Collected here are the mean nearest-neighbour distance and band gap of 13 crystals of space group R3m. None of the values is taken from experiment, since each was obtained in a PBEsol+D3(BJ) calculation with SIESTA 5.4.2.

```
crystal	mean nearest-neighbour distance (Å)	band gap (eV)
ZnGeN2	1.874	0.000
ZnSnN2	2.033	0.000
MgHg3Se2S2	2.546	0.000
CdHg3S4	2.522	0.000
Mg4CdTeS4	2.485	0.740
MgCd3Se2S2	2.531	1.008
Al2SeS	2.382	1.059
Ga2SeS	2.401	1.101
AlInP2	2.401	1.237
Al2AsP	2.385	1.244
Al5As4P	2.423	1.295
CdZnS2	2.364	1.524
Zn3Cd2S5	2.355	1.584
```

The calculated mean nearest-neighbour distance reaches its largest value for MgHg3Se2S2, namely 2.546 Å, and its smallest for ZnGeN2, namely 1.874 Å. Sorting the crystals by band gap does not bring their mean nearest-neighbour distance into any recognizable order.

It is known that PBEsol+D3(BJ) usually gives band gaps smaller than those found in measurements.